## Band gap, formation energy and volume per atom of crystals of space group Pnma

This table gives 11 crystals of space group Pnma and their band gap, formation energy and volume per atom. All values come from r2SCAN calculations run in VASP.

| crystal | band gap (eV) | formation energy (eV/atom) | volume per atom (Å³) |
|---|---|---|---|
| Mo3C | 0.0 | 0.0228 | 12.846 |
| ZnBiS | 0.0 | −0.3280 | 27.537 |
| LaCu | 0.0 | −0.1738 | 24.608 |
| CuAsS | 0.0 | −0.2527 | 19.269 |
| MgTiO3 | 2.9 | −3.2120 | 9.839 |
| Ba2CdS3 | 2.6 | −1.9137 | 28.416 |
| W3C | 0.0 | 0.1746 | 13.051 |
| Cr3C | 0.0 | 0.1136 | 9.547 |
| NaTi2O4 | 0.0 | −3.0745 | 10.465 |
| YCrO3 | 2.0 | −3.2355 | 10.991 |
| ZrRuSi | 0.0 | −0.9895 | 16.134 |

Of the crystals in the table, Ba2CdS3 has the largest volume per atom, at 28.416 Å³. Cr3C has the smallest, at 9.547 Å³. No clear link between the band gap and the volume per atom appears in these data.